The table lists the density of states near the Fermi level and mean nearest-neighbour distance of 20 films with (001) faces. All values were calculated with LDA in CP2K 2026.2.

```json
[
  {"crystal": "TiCu(001)", "crystal structure": "P4/nmm", "film": "5.8 Å", "DOS within 0.2 eV of the Fermi level (states/eV per atom)": 2.20, "mean nearest-neighbour distance (Å)": 2.53},
  {"crystal": "Ni2Cu3(001)", "crystal structure": "C2/m", "film": "3.9 Å", "DOS within 0.2 eV of the Fermi level (states/eV per atom)": 1.75, "mean nearest-neighbour distance (Å)": 2.37},
  {"crystal": "Ti2N(001)", "crystal structure": "rutile", "film": "7.5 Å", "DOS within 0.2 eV of the Fermi level (states/eV per atom)": 0.89, "mean nearest-neighbour distance (Å)": 1.98},
  {"crystal": "TiSi(001)", "crystal structure": "Pnma", "film": "9.8 Å", "DOS within 0.2 eV of the Fermi level (states/eV per atom)": 0.81, "mean nearest-neighbour distance (Å)": 2.43},
  {"crystal": "AlMoSi(001)", "crystal structure": "–", "film": "8 Å, Al at the surface", "DOS within 0.2 eV of the Fermi level (states/eV per atom)": 0.73, "mean nearest-neighbour distance (Å)": 2.56},
  {"crystal": "TiSiGe(001)", "crystal structure": "C2/c", "film": "4.4 Å", "DOS within 0.2 eV of the Fermi level (states/eV per atom)": 0.72, "mean nearest-neighbour distance (Å)": 2.49},
  {"crystal": "TiCu2(001)", "crystal structure": "Cmcm", "film": "10.9 Å", "DOS within 0.2 eV of the Fermi level (states/eV per atom)": 0.68, "mean nearest-neighbour distance (Å)": 2.52},
  {"crystal": "MoSiAs(001)", "crystal structure": "–", "film": "8 Å, As at the surface", "DOS within 0.2 eV of the Fermi level (states/eV per atom)": 0.68, "mean nearest-neighbour distance (Å)": 2.59},
  {"crystal": "Al4Ni3(001)", "crystal structure": "C2/m", "film": "4.5 Å", "DOS within 0.2 eV of the Fermi level (states/eV per atom)": 0.58, "mean nearest-neighbour distance (Å)": 2.36},
  {"crystal": "CuS2(001)", "crystal structure": "Pa-3", "film": "8.6 Å", "DOS within 0.2 eV of the Fermi level (states/eV per atom)": 0.57, "mean nearest-neighbour distance (Å)": 2.13},
  {"crystal": "ZrGe(001)", "crystal structure": "Pnma", "film": "10.8 Å", "DOS within 0.2 eV of the Fermi level (states/eV per atom)": 0.51, "mean nearest-neighbour distance (Å)": 2.67},
  {"crystal": "Co3Ni2Si10(001)", "crystal structure": "C2/m", "film": "8.0 Å", "DOS within 0.2 eV of the Fermi level (states/eV per atom)": 0.49, "mean nearest-neighbour distance (Å)": 2.27},
  {"crystal": "TiAl2(001)", "crystal structure": "I4_1/amd", "film": "12.0 Å", "DOS within 0.2 eV of the Fermi level (states/eV per atom)": 0.45, "mean nearest-neighbour distance (Å)": 2.68},
  {"crystal": "Al(001)", "crystal structure": "fcc", "film": "10.0 Å", "DOS within 0.2 eV of the Fermi level (states/eV per atom)": 0.43, "mean nearest-neighbour distance (Å)": 2.81},
  {"crystal": "MnSe(001)", "crystal structure": "rock salt", "film": "5.1 Å", "DOS within 0.2 eV of the Fermi level (states/eV per atom)": 0.42, "mean nearest-neighbour distance (Å)": 2.57},
  {"crystal": "Ni4Si3Ge(001)", "crystal structure": "–", "film": "11 Å, Ge at the surface", "DOS within 0.2 eV of the Fermi level (states/eV per atom)": 0.39, "mean nearest-neighbour distance (Å)": 2.25},
  {"crystal": "TiN(001)", "crystal structure": "rock salt", "film": "6.3 Å", "DOS within 0.2 eV of the Fermi level (states/eV per atom)": 0.38, "mean nearest-neighbour distance (Å)": 2.03},
  {"crystal": "GaAlP2(001)", "crystal structure": "Pmmn", "film": "14.4 Å", "DOS within 0.2 eV of the Fermi level (states/eV per atom)": 0.37, "mean nearest-neighbour distance (Å)": 2.46},
  {"crystal": "VO2(001)", "crystal structure": "rutile", "film": "4.2 Å", "DOS within 0.2 eV of the Fermi level (states/eV per atom)": 0.36, "mean nearest-neighbour distance (Å)": 1.79},
  {"crystal": "Cu(001)", "crystal structure": "fcc", "film": "14.3 Å", "DOS within 0.2 eV of the Fermi level (states/eV per atom)": 0.27, "mean nearest-neighbour distance (Å)": 2.49}
]
```

The highest density of states near the Fermi level here is 2.20 states/eV per atom, for TiCu(001). The lowest is 0.27 states/eV per atom, for Cu(001). Knowing the density of states near the Fermi level of a crystal in this table says little about its mean nearest-neighbour distance. Split the table into the 5 crystals that contain copper and the rest. The mean density of states near the Fermi level is 1.09 states/eV per atom for the first group and 0.55 states/eV per atom for the second.